Mean nearest-neighbour distance and band gap in a set of crystals that contain gallium

For 10 crystals that contain gallium we calculated the mean nearest-neighbour distance and band gap with PBEsol, using the unnamed plane-wave code, and the results are collected in the following table. Unlike the other columns, the mean atomic mass is not calculated here but taken from the formula. These calculations say nothing about whether every crystal here can be synthesised. Some of them are known only from calculations.

| crystal | mean nearest-neighbour distance (Å) | band gap (eV) | mean atomic mass (u) |
|---|---|---|---|
| Ga3In5Ir4 (P-43m) | 2.6506 | 0.0 | 129.35 |
| Ga3Sn (Cm) | 2.5472 | 0.0 | 81.97 |
| TiGa2Ag (P4/mmm) | 2.7738 | 0.0 | 73.80 |
| GaIn3Te4 (P-1) | 3.0051 | 0.0 | 115.57 |
| LaGa2 (I4_1/amd) | 2.7484 | 0.0 | 92.79 |
| AlGa3Sb2As2 (Cm) | 2.5050 | 0.2 | 78.69 |
| Sr2CaGa3Ge3H3 (R3) | 2.0989 | 0.4 | 53.78 |
| Al6GaInAs8 (Imm2) | 2.4647 | 1.0 | 59.11 |
| AlGa2In3P6 (C2) | 2.4172 | 1.2 | 58.06 |
| GaAlP2 (P-4m2) | 2.3619 | 1.5 | 39.66 |

Taking only the 4 crystals that contain aluminium, we get a mean band gap of 1.0 eV. The other crystals give 0.1 eV. The band gap and the mean nearest-neighbour distance mostly move in opposite directions here. Not every pair fits. AlGa2In3P6 has a band gap of 1.2 eV and Sr2CaGa3Ge3H3 one of 0.4 eV, so the band gap of AlGa2In3P6 is larger, but the mean nearest-neighbour distance of AlGa2In3P6 is larger: 2.4172 Å, compared with 2.0989 Å for Sr2CaGa3Ge3H3.